Density, lattice parameter a and density of states near the Fermi level of crystals of space group F-43m that contain iridium

For 7 crystals of space group F-43m that contain iridium, density, lattice parameter a and density of states near the Fermi level were calculated with LDA using GPAW 26.7.0 and are tabulated below. The mean atomic mass requires no calculation, only the formula.

| crystal | density (g/cm³) | a (Å) | DOS within 0.2 eV of the Fermi level (states/eV per atom) | mean atomic mass (u) |
|---|---|---|---|---|
| Li2GaIr | 9.029 | 5.88 | 0.28 | 69.0 |
| TiAlIrW | 13.164 | 6.10 | 0.99 | 112.7 |
| ZrZnIr4 | 16.410 | 7.21 | 0.78 | 154.2 |
| ZrGaIr4 | 16.327 | 7.23 | 0.97 | 155.0 |
| ZrHgIr4 | 18.208 | 7.29 | 0.89 | 176.8 |
| ZrInIr4 | 16.692 | 7.29 | 0.78 | 162.5 |
| MnCoIrGe | 12.675 | 5.83 | 0.37 | 94.7 |

Mean lattice parameter a: 7.25 Å for the 4 crystals that contain zirconium, 5.94 Å for the rest. A higher mean atomic mass tends to go with a larger lattice parameter a, with some exceptions. MnCoIrGe is an exception: its mean atomic mass is higher than that of Li2GaIr (94.7 u against 69.0 u), yet its lattice parameter a is smaller (5.83 Å against 5.88 Å).

Volumes from LDA tend to be slightly too small, which makes the densities slightly too high.